Calculated ionisation energy, band gap and electron affinity of films with (11-20) faces

For 9 films with (11-20) faces, I computed the ionisation energy, band gap and electron affinity with Quantum ESPRESSO at the PBE+D3(BJ) level, and the results are collected in the following table. All structures had first been relaxed using PBE.

| crystal | crystal structure | film | ionisation energy (eV) | band gap (eV) | electron affinity (eV) |
|---|---|---|---|---|---|
| CsKO(11-20) | – | 8 Å, K at the surface | 1.87 | 0.4 | 1.435 |
| CsLaNF(11-20) | R3m | 7.7 Å | 1.96 | 0.7 | 1.235 |
| Al4AsP3(11-20) | R3m | 9.8 Å | 5.56 | 0.9 | 4.621 |
| MgSiN2(11-20) | R3m | 6.2 Å | 4.96 | 1.7 | 3.277 |
| CdTe(11-20) | wurtzite | 4.7 Å | 5.57 | 2.2 | 3.371 |
| Zn2TeSe(11-20) | P3m1 | 4.2 Å | 5.79 | 2.7 | 3.137 |
| LaLuO3(11-20) | P3m1 | 7.5 Å | 4.18 | 2.8 | 1.359 |
| Al2O3(11-20) | R-3 | 4.8 Å | 6.90 | 3.4 | 3.494 |
| Na3BrCl2(11-20) | P-6m2 | 4.0 Å | 6.99 | 4.8 | 2.203 |

A larger band gap usually goes together with a higher ionisation energy in this table. The tendency does not hold for LaLuO3(11-20) and Al4AsP3(11-20). The band gap is 2.8 eV for LaLuO3(11-20) and 0.9 eV for Al4AsP3(11-20), so it is larger for LaLuO3(11-20), whereas the ionisation energy of LaLuO3(11-20) (4.18 eV) is lower than that of Al4AsP3(11-20) (5.56 eV).